# Volume per atom, net spin moment per atom and formation energy for a set of crystals of space group Im-3m

Calculations with PBE+U in VASP 6.6.1 gave the volume per atom, net spin moment per atom and formation energy of 9 crystals of space group Im-3m, which are listed in the table.

```
crystal    volume per atom (Å³)  net moment per atom (μB)  formation energy (eV/atom)
Ni3AsF12                  14.41                       0.3                       -2.19
Eu3Pd6Ge2                 20.87                       2.0                       -0.66
Gd3Cd6Ag2                 24.25                       2.2                       -0.19
Gd3Mg2Ni6                 17.19                       2.0                       -0.30
Ni3BiF12                  15.95                       0.3                       -2.07
Ni3SbF12                  15.15                       0.3                       -2.27
Ni3NF12                   13.66                       0.3                       -1.32
Gd3Ga2Co6                 16.25                       1.5                       -0.28
Ni3PF12                   13.87                       0.3                       -2.38
```

- The volume per atom ranged from 13.66 Å³ for Ni3NF12 to 24.25 Å³ for Gd3Cd6Ag2.
- Where the net spin moment per atom was larger, the volume per atom was mostly larger too.
- The series Ni3NF12 13.66 Å³, Ni3PF12 13.87 Å³, Ni3AsF12 14.41 Å³, Ni3SbF12 15.15 Å³, Ni3BiF12 15.95 Å³ differed in only one element, taken from successive rows of one group, and its volume per atom increased step by step.